Calculated elastic constant C44, elastic constant C11 and Poisson's ratio for crystals of space group P6/mmm

Calculations with PET-OMAD-S, performed in UPET 0.3.1, provide the elastic constant C44, elastic constant C11 and Poisson's ratio of the 9 crystals of space group P6/mmm tabulated below.

<table>
<tr><th>crystal</th><th>C44 (GPa)</th><th>C11 (GPa)</th><th>Poisson's ratio</th></tr>
<tr><td>NbB2</td><td>219.65</td><td>523.3</td><td>0.21</td></tr>
<tr><td>CaPd5</td><td>58.68</td><td>201.3</td><td>0.31</td></tr>
<tr><td>LiPt5</td><td>82.35</td><td>272.5</td><td>0.31</td></tr>
<tr><td>LuH2Cl</td><td>3.41</td><td>132.8</td><td>0.33</td></tr>
<tr><td>SrGa2</td><td>24.86</td><td>96.5</td><td>0.22</td></tr>
<tr><td>SrSi2</td><td>39.76</td><td>78.4</td><td>0.36</td></tr>
<tr><td>BaSi2</td><td>42.80</td><td>63.6</td><td>0.35</td></tr>
<tr><td>MgSc3B8</td><td>142.58</td><td>458.6</td><td>0.12</td></tr>
<tr><td>CaZn5</td><td>45.14</td><td>111.3</td><td>0.26</td></tr>
</table>

Of all crystals listed, SrSi2 shows the highest Poisson's ratio (0.36). At the other end of the range stands MgSc3B8, with 0.12. The data suggest an inverse link between elastic constant C11 and Poisson's ratio, in the sense that a lower Poisson's ratio is mostly found together with a higher elastic constant C11. A counterexample is provided by CaPd5 and SrGa2. The former has the higher elastic constant C11, 201.3 GPa as opposed to 96.5 GPa, but the higher Poisson's ratio, 0.31 as opposed to 0.22.